### Calculated formation energy, density and volume per atom of crystals of space group P-3m1

Calculated with PBE in CP2K, the formation energy, density and volume per atom of 8 crystals of space group P-3m1 are summarized in the following table. Unlike the other columns, the mean atomic mass is obtained from the formula rather than from the calculations.

| crystal | formation energy (eV/atom) | mean atomic mass (u) | density (g/cm³) | volume per atom (Å³) |
|---|---|---|---|---|
| ZnSn2Te3 | −0.2875 | 114.27 | 6.31 | 30.05 |
| Ge3SnSb4 | 0.1475 | 102.95 | 6.42 | 26.64 |
| Ni2Bi3 | 0.2114 | 148.87 | 10.43 | 23.71 |
| Ti2InS3 | −1.1457 | 51.12 | 4.33 | 19.59 |
| Na2PtC2 | −0.0849 | 53.02 | 4.58 | 19.22 |
| Ca2HN | −0.7141 | 23.79 | 2.40 | 16.44 |
| Zr2MoN3 | −1.2623 | 53.40 | 7.77 | 11.42 |
| Sc2O3 | −3.4404 | 27.58 | 4.08 | 11.22 |

The formation energy ranges from −3.4404 eV/atom for Sc2O3 to 0.2114 eV/atom for Ni2Bi3. A larger volume per atom is, for most entries, accompanied by a higher formation energy. One departure from this trend involves ZnSn2Te3 and Ni2Bi3: although the volume per atom of ZnSn2Te3 is larger (30.05 Å³ versus 23.71 Å³), its formation energy, −0.2875 eV/atom, is lower than that of Ni2Bi3, 0.2114 eV/atom. For Zr2MoN3 and Sc2O3, the volume per atom is nearly identical (11.42 Å³, 11.22 Å³), while the formation energy differs clearly (−1.2623 eV/atom, −3.4404 eV/atom).